### Calculated maximum shift of a host atom, outward shift of the neighbours and defect formation energy of point defects in crystals that contain cobalt

For this exercise I calculated the maximum shift of a host atom, outward shift of the neighbours and defect formation energy of 13 point defects in crystals that contain cobalt with PET-OMat-S, running UPET, and collected the results in the table below.

```
crystal      crystal structure                                                                 defect  max. shift of a host atom (Å)  mean outward shift of neighbours (Å)  defect formation energy (eV)
Al2CoRh                 P4/mmm                                    Rh-on-Co antisite, cell of 32 atoms                           0.04                                   0.0                          −0.9
MnCo4Ni3                 P-4m2                                    Ni-on-Mn antisite, cell of 32 atoms                           0.04                                   0.0                           0.1
CoCuSn2                  P-3m1                                           Co vacancy, cell of 35 atoms                           0.06                                   0.0                           0.3
TaNbCo6                 P4/mmm                                    Nb-on-Ta antisite, cell of 32 atoms                           0.00                                   0.0                           0.4
FeCoB                     Fmmm                                            B vacancy, cell of 35 atoms                           0.05                                   0.0                           1.4
CoRh                   WC type   Co vacancy, +2% biaxial strain in the (0001) plane, cell of 35 atoms                           0.06                                   0.0                           1.5
FeCo                    P4/mmm  Fe vacancy, −3.6% biaxial strain in the (001) plane, cell of 31 atoms                           0.04                                   0.0                           1.6
Co5Ni4                  I4/mmm                   Co vacancy (next to 6 Co and 6 Ni), cell of 26 atoms                           0.02                                   0.0                           1.7
TiNb3Co8                 P-4m2                             Co vacancy (site 1 of 2), cell of 23 atoms                           0.16                                  −0.1                           1.8
Co3NiSi8                  Cmmm                             Co vacancy (site 2 of 2), cell of 23 atoms                           0.07                                   0.0                           2.7
CoNiSi4                   Imma                             Ni vacancy (site 2 of 2), cell of 23 atoms                           0.27                                   0.0                           2.7
Co9S8                    Fm-3m                       Co-on-S antisite (4-fold site), cell of 34 atoms                           0.08                                   0.1                           2.9
Zr4Co4BiSb3              P-43m                                    Zr-on-Co antisite, cell of 24 atoms                           0.22                                   0.1                           5.5
```

On the whole, defect formation energy rises with maximum shift of a host atom in this table, though not in every case. Compare the Co vacancy in CoCuSn2 with the Co vacancy in Co5Ni4: with maximum shift of a host atom values of 0.06 Å and 0.02 Å, the maximum shift of a host atom of the Co vacancy in CoCuSn2 is larger. Its defect formation energy, however, is lower, at 0.3 eV against 1.7 eV. The same happens with the Rh-on-Co antisite in Al2CoRh and the Nb-on-Ta antisite in TaNbCo6. Although the maximum shift of a host atom of the Rh-on-Co antisite in Al2CoRh is larger than that of the Nb-on-Ta antisite in TaNbCo6 (0.04 Å and 0.00 Å), the defect formation energy of the Rh-on-Co antisite in Al2CoRh is lower: −0.9 eV compared with 0.4 eV. The defect energies are for neutral defects, with atoms exchanged with the pure elements.